# Ionisation energy and minimum direct gap of films with (11-20) faces from calculation

The table below lists the ionisation energy and minimum direct gap of 17 films with (11-20) faces, all of which were calculated with PBE+D3(BJ) in SIESTA 5.4.2. As a preliminary step, the crystal structures had been relaxed with PBE, and these structures were then used unchanged.

<table>
<tr><th>crystal</th><th>crystal structure</th><th>film</th><th>ionisation energy (eV)</th><th>minimum direct gap (eV)</th></tr>
<tr><td>In4SbAs3(11-20)</td><td>P3m1</td><td>11.1 Å</td><td>4.712</td><td>0.7</td></tr>
<tr><td>AlIn4As3P2(11-20)</td><td>R3m</td><td>6.4 Å</td><td>5.038</td><td>0.7</td></tr>
<tr><td>In5As3P2(11-20)</td><td>R3m</td><td>6.5 Å</td><td>4.935</td><td>0.9</td></tr>
<tr><td>MgZnO2(11-20)</td><td>R-3m</td><td>6.1 Å</td><td>4.723</td><td>0.9</td></tr>
<tr><td>Mg2ZnCdO4(11-20)</td><td>R3m</td><td>6.2 Å</td><td>5.103</td><td>1.2</td></tr>
<tr><td>AlGa2B2P5(11-20)</td><td>R3m</td><td>3.6 Å</td><td>5.336</td><td>1.5</td></tr>
<tr><td>Mg3ZnO4(11-20)</td><td>R-3m</td><td>6.0 Å</td><td>4.495</td><td>1.5</td></tr>
<tr><td>Al3GaAs3P(11-20)</td><td>R3m</td><td>8.0 Å</td><td>5.231</td><td>1.5</td></tr>
<tr><td>MgHgTeSe(11-20)</td><td>R3m</td><td>9.0 Å</td><td>5.406</td><td>1.6</td></tr>
<tr><td>Al2Ga3As5(11-20)</td><td>R3m</td><td>4.1 Å</td><td>5.263</td><td>2.0</td></tr>
<tr><td>AlGa2As2P(11-20)</td><td>P3m1</td><td>4.0 Å</td><td>5.405</td><td>2.0</td></tr>
<tr><td>Al2Ga3As4P(11-20)</td><td>R3m</td><td>4.0 Å</td><td>5.385</td><td>2.0</td></tr>
<tr><td>ZnCdTe2(11-20)</td><td>P3m1</td><td>6.8 Å</td><td>5.384</td><td>2.1</td></tr>
<tr><td>LaAgO2(11-20)</td><td>P6_3/mmc</td><td>7.7 Å</td><td>4.108</td><td>2.5</td></tr>
<tr><td>Zn3CdS4(11-20)</td><td>P3m1</td><td>5.9 Å</td><td>6.008</td><td>2.7</td></tr>
<tr><td>Mg2ZnTe2S(11-20)</td><td>P3m1</td><td>4.3 Å</td><td>5.726</td><td>2.7</td></tr>
<tr><td>Mg5Se2S3(11-20)</td><td>R3m</td><td>6.2 Å</td><td>5.897</td><td>3.0</td></tr>
</table>

The ionisation energy of Zn3CdS4(11-20), 6.008 eV, is the highest in the set, whereas that of LaAgO2(11-20), 4.108 eV, is the lowest. On the whole, the ionisation energy is higher where the minimum direct gap is larger, even if not every pair of crystals follows this pattern.

One pair that departs from this trend is LaAgO2(11-20) and AlGa2B2P5(11-20). Although the minimum direct gap of LaAgO2(11-20) is larger (2.5 eV compared with 1.5 eV), its ionisation energy of 4.108 eV is lower than the 5.336 eV found for AlGa2B2P5(11-20). The 3 crystals that contain sulfur have a mean ionisation energy of 5.877 eV, while the remaining crystals average 5.037 eV.